Below are the minimum optical phonon frequency and mean nearest-neighbour distance of 9 crystals of space group P-3m1 that contain sulfur. We calculated them with SevenNet-l3i5, using SevenNet 0.13.0.

| crystal | min. optical phonon at Γ (cm⁻¹) | mean nearest-neighbour distance (Å) |
|---|---|---|
| Nb4BPS2 | 76 | 2.423 |
| Eu3Te2S | 52 | 3.141 |
| MgPb2SeS2 | 40 | 2.872 |
| AlInCu2S4 | 18 | 2.239 |
| CdSn2S3 | −26 | 2.848 |
| Fe3Se2S | −62 | 2.367 |
| Hg3Te2S | −91 | 2.950 |
| ScGa2InS6 | −94 | 2.472 |
| Ge2SnS3 | −109 | 2.771 |

The mean nearest-neighbour distance ranges from 2.239 Å for AlInCu2S4 to 3.141 Å for Eu3Te2S. The mean nearest-neighbour distance says little about the minimum optical phonon frequency here. The two do not follow each other in any clear way.

A word on the signs. The table lists imaginary frequencies as negative numbers. Any such value shows that this form of the structure is not stable.